The table below lists the density of states near the Fermi level and work function of 10 films with (001) faces that contain nickel, and every value in it was calculated with PBEsol in VASP.

```
crystal       crystal structure                    film  DOS within 0.2 eV of the Fermi level (states/eV per atom)  work function (eV)
NiPd3(001)                 C2/c                   6.6 Å                                                       1.78               5.242
Fe3NiB4(001)                  –  8 Å, Ni at the surface                                                       0.69               5.084
NiS2(001)                  Pa-3                   5.5 Å                                                       0.50               5.077
CoNiRh2(001)                  –  8 Å, Ni at the surface                                                       1.52               4.955
Fe2CoNi(001)               Cmcm                   4.0 Å                                                       0.84               4.906
CoNiB2(001)              P2_1/m                   5.3 Å                                                       0.65               4.691
NiSbS(001)                P2_13                   8.8 Å                                                       0.45               4.602
NiRuGe2(001)               P2_1                  14.2 Å                                                       0.54               4.556
LuNi4P2(001)           P4_2/mnm                   7.1 Å                                                       0.87               4.493
Al2Ni(001)                 Immm                   4.0 Å                                                       0.76               4.193
```

For these crystals, the density of states near the Fermi level varies without any clear link to the work function. Of all the crystals listed, NiPd3(001) has the largest work function (5.242 eV) and Al2Ni(001) the smallest (4.193 eV).